# Calculation results for point defects in crystals that contain arsenic, change in volume per atom and distance to the site's neighbours

Calculations with PBE in VASP gave the change in volume per atom and distance to the site's neighbours of 19 point defects in crystals that contain arsenic. These values are collected in the table.

<table>
<tr><th>crystal</th><th>crystal structure</th><th>defect</th><th>change in volume (%)</th><th>mean distance to neighbours (Å)</th></tr>
<tr><td>Ag3AsO4</td><td>P-43n</td><td>P-doped, cell of 32 atoms</td><td>-1.51</td><td>1.57</td></tr>
<tr><td>AlGaBAs3</td><td>P3m1</td><td>Zn-doped, cell of 36 atoms</td><td>-0.58</td><td>2.40</td></tr>
<tr><td>LaPd2As2</td><td>I4/mmm</td><td>Ni-doped, cell of 25 atoms</td><td>-1.15</td><td>2.42</td></tr>
<tr><td>Al7GaAs4P4</td><td>Pmm2</td><td>12.5% Ge</td><td>0.30</td><td>2.46</td></tr>
<tr><td>Al5Sb2As2P</td><td>Cm</td><td>Ge-doped, cell of 30 atoms</td><td>0.12</td><td>2.47</td></tr>
<tr><td>AlGaSbAs</td><td>Pmm2</td><td>12.5% Fe</td><td>-0.86</td><td>2.51</td></tr>
<tr><td>Al3AsPN</td><td>P3m1</td><td>Se-doped, cell of 48 atoms</td><td>0.48</td><td>2.53</td></tr>
<tr><td>AlGa3Bi2As2</td><td>Pm</td><td>8.33% Si</td><td>0.27</td><td>2.59</td></tr>
<tr><td>Ta3Nb3As2P4</td><td>Cm</td><td>11.1% Hf</td><td>0.68</td><td>2.61</td></tr>
<tr><td>Al2GaInSb2As2</td><td>Pm</td><td>25% S, +1.2% biaxial strain in the (001) plane</td><td>-0.72</td><td>2.62</td></tr>
<tr><td>GaInAsP</td><td>R3m</td><td>14.3% Cd</td><td>1.27</td><td>2.63</td></tr>
<tr><td>TaNbAsP</td><td>Cm</td><td>25% Zr, −0.75% biaxial strain in the (010) plane</td><td>1.26</td><td>2.64</td></tr>
<tr><td>In4SbAsP2</td><td>R3m</td><td>Mg-doped, cell of 32 atoms</td><td>-0.83</td><td>2.65</td></tr>
<tr><td>GaIn2As3</td><td>I-4m2</td><td>10% Sn</td><td>0.97</td><td>2.68</td></tr>
<tr><td>In6SbAsP4</td><td>Cm</td><td>12.5% Se</td><td>2.50</td><td>2.80</td></tr>
<tr><td>InAs</td><td>Imm2</td><td>Se-doped, +3% biaxial strain in the (110) plane, cell of 32 atoms</td><td>0.47</td><td>2.83</td></tr>
<tr><td>In6Sb5As</td><td>P-4m2</td><td>Cd-doped, cell of 24 atoms</td><td>-0.22</td><td>2.84</td></tr>
<tr><td>AlInSbAs</td><td>R3m</td><td>Pb-doped, cell of 28 atoms</td><td>1.40</td><td>2.87</td></tr>
<tr><td>LaAs</td><td>rock salt</td><td>25% Sn</td><td>4.79</td><td>3.14</td></tr>
</table>

In change in volume per atom, LaAs with 25% Sn leads the table with 4.79 %. P-doped Ag3AsO4 comes last with -1.51 %. The distance to the site's neighbours tends to follow the change in volume per atom. It is mostly larger where the change in volume per atom is larger.

Check Al7GaAs4P4 with 12.5% Ge and Mg-doped In4SbAsP2 for yourself. Al7GaAs4P4 with 12.5% Ge has the larger change in volume per atom (0.30 %, against -0.83 % for Mg-doped In4SbAsP2), yet its distance to the site's neighbours (2.46 Å) is smaller than that of Mg-doped In4SbAsP2 (2.65 Å). Ta3Nb3As2P4 with 11.1% Hf and Cd-doped In6Sb5As form another exception. Ta3Nb3As2P4 with 11.1% Hf has the larger change in volume per atom, 0.68 % against -0.22 %. Its distance to the site's neighbours is nonetheless smaller, 2.61 Å against 2.84 Å.